### Point defects in crystals that contain tin: density of states near the Fermi level, change in volume per atom and distance to the site's neighbours

For 13 point defects in crystals that contain tin, the table gives the density of states near the Fermi level, change in volume per atom and distance to the site's neighbours as calculated with LDA in the unnamed plane-wave code.

| crystal | crystal structure | defect | DOS within 0.4 eV of the Fermi level (states/eV per atom) | change in volume (%) | mean distance to neighbours (Å) |
|---|---|---|---|---|---|
| GeSn3 | P2/m | 16.7% Ga | 0.266 | -5.676 | 2.578 |
| Ni4AgAuSn4 | Pm | 25% As | 0.397 | -3.198 | 2.395 |
| SiSn | Cm | B-doped, cell of 32 atoms | 0.131 | -2.843 | 2.244 |
| Si3Ge3Sn2C2 | R3m | Ga-doped, cell of 30 atoms | 0.169 | -2.020 | 2.105 |
| Si5Sn | P-3m1 | 10% P | 0.158 | -0.953 | 2.319 |
| Cu2AgSn | P2_1/m | 25% Fe | 0.573 | -0.856 | 2.695 |
| GeSn | zinc blende | 6.25% In | 0.117 | -0.171 | 2.594 |
| SiGe2Sn | P3m1 | 5.56% As, +2% biaxial strain in the (0001) plane | 0.152 | -0.021 | 2.598 |
| Si3Ge4Sn | P3m1 | As-doped, cell of 32 atoms | 0.140 | 0.167 | 2.560 |
| PtSn2 | fluorite | Pb-doped, cell of 24 atoms | 0.361 | 0.658 | 2.859 |
| Cu3Ag3Sn2 | Pmm2 | 16.7% Cd, −0.75% biaxial strain in the (100) plane | 0.247 | 0.875 | 2.866 |
| Si6SnC | P-42m | Sb-doped, cell of 32 atoms | 0.226 | 2.242 | 2.366 |
| Si4GeSn3 | P-43m | Bi-doped, cell of 32 atoms | 0.133 | 2.513 | 2.713 |

Across the table, the density of states near the Fermi level and the distance to the site's neighbours vary without a clear pattern between them. Of all entries, Cu2AgSn with 25% Fe shows the highest density of states near the Fermi level (0.573 states/eV per atom), while GeSn with 6.25% In shows the lowest density of states near the Fermi level (0.117 states/eV per atom). Splitting the table, we find a mean density of states near the Fermi level of 0.406 states/eV per atom among the 3 crystals that contain silver and 0.185 states/eV per atom among the remaining ones.